### Crystals of space group Immm: densities

For 16 crystals of space group Immm we tabulate the densities. These are computed results, obtained with r2SCAN+rVV10 using the unnamed code. We include the mean atomic mass for comparison, but it is derived from the formula rather than from the calculations. Some of these crystals exist only on paper, and calculations of this kind do not show whether all of them can be made.

| crystal | mean atomic mass (u) | density (g/cm³) |
|---|---|---|
| Ga8Pb3 | 107.22 | 8.1 |
| HfTa6C7 | 96.30 | 14.3 |
| Ta6NbC7 | 90.19 | 13.5 |
| Ga8Cd3 | 81.36 | 6.8 |
| HfPb3O8 | 77.34 | 9.5 |
| Ir3WO8 | 74.04 | 11.4 |
| Ir3SnO8 | 68.61 | 10.4 |
| CoIr2Si6 | 67.99 | 8.0 |
| AlIn2Fe3Co6 | 64.81 | 8.7 |
| Al2InFe3Co6 | 57.49 | 8.1 |
| VNi2 | 56.11 | 8.5 |
| HfVSn2O8 | 49.57 | 7.1 |
| BaSrNi6O8 | 44.07 | 5.4 |
| GeSnO4 | 42.56 | 6.7 |
| Sc4GaN5 | 31.96 | 4.8 |
| Mg3BeC8 | 14.83 | 2.1 |

The highest density in the table belongs to HfTa6C7, at 14.3 g/cm³, and the lowest to Mg3BeC8, at 2.1 g/cm³. There is a tendency, rather than a strict rule, for a higher mean atomic mass to accompany a higher density. One case running against this is Ga8Pb3, whose mean atomic mass (107.22 u) exceeds that of Ir3WO8 (74.04 u) while its density (8.1 g/cm³) is lower than that of Ir3WO8 (11.4 g/cm³). Ga8Pb3 has heavier atoms than Ir3WO8 and is nonetheless the less dense of the two. This is explained fully by the volume per atom, 22.068 Å³ for Ga8Pb3 compared with 10.777 Å³ for Ir3WO8, since density is mean atomic mass divided by that volume.